### Crystals that contain lanthanum: elastic constant C44 and volume per atom

Calculated elastic constant C44 and volume per atom for 10 crystals that contain lanthanum. Method: MACE-MPA-0. Code: MACE.

```
crystal    structure  C44 (GPa)  volume per atom (Å³)
La2ReO5         P4/n         52                  14.9
LaO        rock salt         56                  16.6
LaDyRu6B4     P6/mmm         60                  13.6
LaCeO3          P3m1         47                  15.9
LaInRh2Sb       I4mm         22                  22.6
LaY2N3         P-3m1         89                  16.0
La2AlFeO6     P4/mmm        107                  11.7
La4Sn3         I-43d         19                  33.5
LaYGa2O6      P4/mmm         94                  11.7
Li2LaIn      Heusler         36                  22.2
```

Most crystals here follow one pattern. The higher the elastic constant C44, the smaller the volume per atom. A few break it. Compare LaO and LaCeO3. LaO has the higher elastic constant C44, 56 GPa against 47 GPa. But its volume per atom is larger, 16.6 Å³ against 15.9 Å³.

Split the table. The 5 crystals that contain oxygen have a mean elastic constant C44 of 71 GPa. The remaining ones have 45 GPa. Elastic constant C44 runs from 19 GPa for La4Sn3 up to 107 GPa for La2AlFeO6.